## Volume per atom, density and formation energy in a set of crystals that contain tellurium

The values in the following table are volume per atom, density and formation energy for 12 crystals that contain tellurium, all computed with PET-OMAD-S+D3(BJ) in UPET.

```json
[
  {"crystal": "BiSb3Te6", "structure": "R3m", "volume per atom (Å³)": 30.068, "density (g/cm³)": 7.4, "formation energy (eV/atom)": -0.146},
  {"crystal": "Hg5Te2Se2S", "structure": "R3m", "volume per atom (Å³)": 29.277, "density (g/cm³)": 8.2, "formation energy (eV/atom)": -0.094},
  {"crystal": "BiSbTe2Se", "structure": "P2_1/m", "volume per atom (Å³)": 28.918, "density (g/cm³)": 7.6, "formation energy (eV/atom)": -0.240},
  {"crystal": "Bi4Te3S3", "structure": "C2/m", "volume per atom (Å³)": 28.533, "density (g/cm³)": 7.7, "formation energy (eV/atom)": -0.316},
  {"crystal": "BiSb5Te6Se3", "structure": "Cm", "volume per atom (Å³)": 28.327, "density (g/cm³)": 7.1, "formation energy (eV/atom)": -0.200},
  {"crystal": "Zn3Te2Se", "structure": "Imm2", "volume per atom (Å³)": 25.104, "density (g/cm³)": 5.8, "formation energy (eV/atom)": -0.399},
  {"crystal": "Al3GaTeSe3", "structure": "Cm", "volume per atom (Å³)": 24.512, "density (g/cm³)": 4.4, "formation energy (eV/atom)": -0.489},
  {"crystal": "Al4TeSeS2", "structure": "P3m1", "volume per atom (Å³)": 23.003, "density (g/cm³)": 3.4, "formation energy (eV/atom)": -0.602},
  {"crystal": "Zn6Te2Se3S", "structure": "C2", "volume per atom (Å³)": 22.771, "density (g/cm³)": 5.6, "formation energy (eV/atom)": -0.530},
  {"crystal": "Mo4Te5S3", "structure": "Pm", "volume per atom (Å³)": 20.722, "density (g/cm³)": 7.5, "formation energy (eV/atom)": -0.533},
  {"crystal": "Mg5TeSe4", "structure": "I4/m", "volume per atom (Å³)": 20.440, "density (g/cm³)": 4.6, "formation energy (eV/atom)": -1.190},
  {"crystal": "WMoTeSe3", "structure": "Pmn2_1", "volume per atom (Å³)": 19.838, "density (g/cm³)": 9.0, "formation energy (eV/atom)": -0.508}
]
```

The formation energy is highest for Hg5Te2Se2S, with −0.094 eV/atom, and lowest for Mg5TeSe4, with −1.190 eV/atom. In most pairs of crystals, the one with the higher formation energy also has the larger volume per atom.

WMoTeSe3 and Al4TeSeS2 go against this tendency. WMoTeSe3 has the higher formation energy (−0.508 eV/atom against −0.602 eV/atom), yet its volume per atom is smaller (19.838 Å³ against 23.003 Å³). The mean formation energy is −0.195 eV/atom for the 3 crystals that contain antimony and −0.518 eV/atom for the rest.

The calculations do not establish that each of these crystals can be made. Some of them are, for now, only on paper.